## Crystals that contain cadmium compared by band gaps

Below are the band gaps of 12 crystals that contain cadmium. They come from PBE calculations in GPAW. All geometries had been optimized with PBEsol before this work. The column for mean atomic mass is derived from the formula rather than calculated. Band gaps calculated with PBE tend to be too small.

<table>
<tr><th>crystal</th><th>structure</th><th>mean atomic mass (u)</th><th>band gap (eV)</th></tr>
<tr><td>Mg3CdF8</td><td>Pmmm</td><td>28.11</td><td>4.919</td></tr>
<tr><td>Mg5Cd3Se8</td><td>P222</td><td>68.16</td><td>1.791</td></tr>
<tr><td>V2Cd2O7</td><td>Fd-3m</td><td>39.88</td><td>1.458</td></tr>
<tr><td>Mg3Zn6Cd3Se8S4</td><td>Cm</td><td>65.10</td><td>1.250</td></tr>
<tr><td>MgCd2SeS2</td><td>P3m1</td><td>65.37</td><td>1.128</td></tr>
<tr><td>Cd2SiO4</td><td>Imma</td><td>45.27</td><td>0.579</td></tr>
<tr><td>Cd6Te3SeS2</td><td>Cm</td><td>100.03</td><td>0.544</td></tr>
<tr><td>MgZn4CdO6</td><td>P3m1</td><td>41.19</td><td>0.383</td></tr>
<tr><td>MnCdSeS</td><td>Cm</td><td>69.59</td><td>0.311</td></tr>
<tr><td>Cd3SeS2</td><td>C2/m</td><td>80.05</td><td>0.194</td></tr>
<tr><td>Cd6SeS5</td><td>P-3m1</td><td>76.14</td><td>0.000</td></tr>
<tr><td>Cd3AsP</td><td>Cmme</td><td>88.63</td><td>0.000</td></tr>
</table>

In most cases, a higher mean atomic mass goes with a smaller band gap. Compare Mg5Cd3Se8 with MgZn4CdO6. The mean atomic mass of Mg5Cd3Se8 is higher, at 68.16 u against 41.19 u. But its band gap is larger, at 1.791 eV against 0.383 eV. Another exception involves Cd6Te3SeS2 and Cd6SeS5. Cd6Te3SeS2 has the higher mean atomic mass, with 100.03 u compared with 76.14 u for Cd6SeS5. Even so, its band gap of 0.544 eV is larger than the 0.000 eV of Cd6SeS5. The mean band gap is 1.894 eV among the 5 crystals that contain magnesium and 0.441 eV among the remaining ones.